# The volume per atom, formation energy and minimum direct gap of crystals that contain lead

Here we look at 15 crystals that contain lead. For each one, the table gives the volume per atom, formation energy and minimum direct gap as calculated with PBE+D3(BJ) using Quantum ESPRESSO.

\begin{tabular}{lrrrr}
\hline
crystal & structure & volume per atom (Å³) & formation energy (eV/atom) & minimum direct gap (eV) \\
\hline
HgPbTeSe & P6\_3mc & 35.1 & -0.08 & 0.625 \\
CdPb2I6 & P3m1 & 39.4 & -0.91 & 2.111 \\
CaPbF4 & P4/nmm & 15.9 & -2.99 & 4.247 \\
PbI2 & R-3m & 41.6 & -0.94 & 2.187 \\
RbPbBr3 & cubic perovskite & 40.9 & -1.44 & 1.603 \\
SnPbI4 & P2/m & 40.9 & -0.89 & 1.878 \\
SrPbAsI & Pmm2 & 45.2 & -0.70 & 1.132 \\
CdSi2PbO7 & C2 & 12.8 & -1.98 & 1.550 \\
HgPbTe2 & R3m & 37.5 & -0.03 & 0.702 \\
HgPbSe2 & R3m & 31.9 & -0.15 & 0.741 \\
SrPbAsBr & Pmm2 & 42.1 & -0.83 & 1.096 \\
PbI2 & CdI2 type & 41.5 & -0.95 & 2.188 \\
Ba2SnPbH8 & P4mm & 15.2 & -0.18 & 0.196 \\
PbBi6Te10 & R-3m & 33.5 & -0.25 & 0.303 \\
SnPbI6 & R3 & 40.8 & -0.77 & 0.682 \\
\hline
\end{tabular}

Among these crystals, CaPbF4 has the largest minimum direct gap (4.247 eV). The smallest value, 0.196 eV, is found for Ba2SnPbH8. One trend stands out: when the minimum direct gap is larger, the formation energy is in most cases lower. Looking closely, CdPb2I6 and CdSi2PbO7 do not fit the pattern. The minimum direct gap is 2.111 eV for CdPb2I6 and 1.550 eV for CdSi2PbO7, while the formation energy is −0.91 eV/atom for CdPb2I6 and −1.98 eV/atom for CdSi2PbO7, so the formation energy of CdPb2I6 is higher.

Whether all of these crystals can be made is not something these calculations show. Some of them exist only on paper.